The minimum direct gaps shown here for 21 crystals of space group Fm-3m come from PBE calculations run in SIESTA. The mean atomic mass is taken from the formula rather than from the calculations.

| crystal | minimum direct gap (eV) | mean atomic mass (u) |
|---|---|---|
| Sr2FeH6 | 1.27 | 26.35 |
| NaAsF6 | 4.38 | 26.49 |
| Na2LiInF6 | 4.73 | 28.17 |
| Na2LiScCl6 | 3.67 | 31.06 |
| CaTi2SnO6 | 1.59 | 35.05 |
| Cs2CdFeC6N6 | 4.08 | 36.89 |
| K2TiCl6 | 2.03 | 37.64 |
| SrTi2SnO6 | 1.62 | 39.81 |
| BaTi2SnO6 | 1.65 | 44.78 |
| K2TeCl6 | 2.61 | 46.50 |
| Ba2YNbO6 | 2.89 | 55.25 |
| K2YAuCl6 | 2.82 | 57.68 |
| Ba2MgWO6 | 2.87 | 57.88 |
| Ba2TiPbO6 | 0.98 | 62.57 |
| KLaHf2O6 | 2.60 | 63.10 |
| Cs2AgSbCl6 | 2.38 | 70.81 |
| Cs2PbCl6 | 1.33 | 76.19 |
| K2PtBr6 | 0.93 | 83.63 |
| Cs2NaYBr6 | 4.14 | 85.71 |
| Cs2ScInBr6 | 2.22 | 90.50 |
| Cs2SeBr6 | 1.81 | 91.58 |

At 4.73 eV, the minimum direct gap of Na2LiInF6 is the largest minimum direct gap here. The smallest minimum direct gap is that of K2PtBr6, at 0.93 eV. Knowing the minimum direct gap of a crystal here doesn't tell you much about its mean atomic mass. Although the minimum direct gap of Cs2CdFeC6N6 (4.08 eV) is close to that of Cs2NaYBr6 (4.14 eV), the mean atomic mass is quite different: 36.89 u for Cs2CdFeC6N6 and 85.71 u for Cs2NaYBr6.